For 9 crystals of space group P4/mmm, the following table gives the net spin moment per atom, degree of spin polarisation near the Fermi level and density of states near the Fermi level as calculated with r2SCAN+rVV10 in VASP. The structures used here come from an earlier relaxation with LDA. The mean atomic mass is included for reference and follows from the formula alone.

| crystal | net moment per atom (μB) | mean atomic mass (u) | degree of spin polarisation (%) | DOS within 0.2 eV of the Fermi level (states/eV per atom) |
|---|---|---|---|---|
| MnAl2Ni | 0.6 | 41.9 | 4.7 | 0.42 |
| MnFe2Ni3 | 1.8 | 57.1 | 34.3 | 0.56 |
| MnZn2Ni | 0.8 | 61.1 | 48.7 | 0.54 |
| TiMnPb2O6 | 0.3 | 61.3 | 70.2 | 0.09 |
| MnNiAg2 | 1.1 | 82.3 | 36.3 | 0.45 |
| ScTa2Fe | 0.3 | 115.7 | 4.8 | 0.73 |
| Ta2MnFe | 0.2 | 118.2 | 57.7 | 0.57 |
| ZrTa2Fe | 0.2 | 127.2 | 1.2 | 0.83 |
| HfTa2Fe | 0.2 | 149.1 | 2.4 | 0.75 |

Taking the 4 crystals that contain nickel on their own, their net spin moment per atom averages 1.1 μB. For the remaining crystals the mean is 0.2 μB. If you sort the crystals by mean atomic mass, the net spin moment per atom generally falls as you go, if not at every single step. Not every crystal fits, though. MnNiAg2 has a higher mean atomic mass than MnAl2Ni (82.3 u against 41.9 u), yet a larger net spin moment per atom (1.1 μB against 0.6 μB).